## Density of states near the Fermi level and work function across films with (001) faces

We calculated the density of states near the Fermi level and work function of 7 films with (001) faces with rVV10, using VASP, and collected the results in the table below. Relaxation of the structures was done separately, with r2SCAN.

```
crystal       crystal structure    film  DOS within 0.2 eV of the Fermi level (states/eV per atom)  work function (eV)
ThB12(001)                Fm-3m  11.3 Å                                                       0.29               5.087
ReTe2(001)                 Pa-3  13.1 Å                                                       0.60               4.718
RhTe2(001)                 Pa-3  12.9 Å                                                       0.50               4.635
TiSi2(001)                 Cmcm   7.1 Å                                                       0.45               4.591
MoO2(001)              P4_2/mnm   5.4 Å                                                       0.29               4.563
ThPd(001)                  Pnma  14.5 Å                                                       1.00               3.392
Ti2NbN3(001)             I4/mmm   6.4 Å                                                       0.41               3.310
```

The density of states near the Fermi level does not follow the work function in any clear way. By work function, ThB12(001) comes out on top with 5.087 eV and Ti2NbN3(001) at the bottom with 3.310 eV.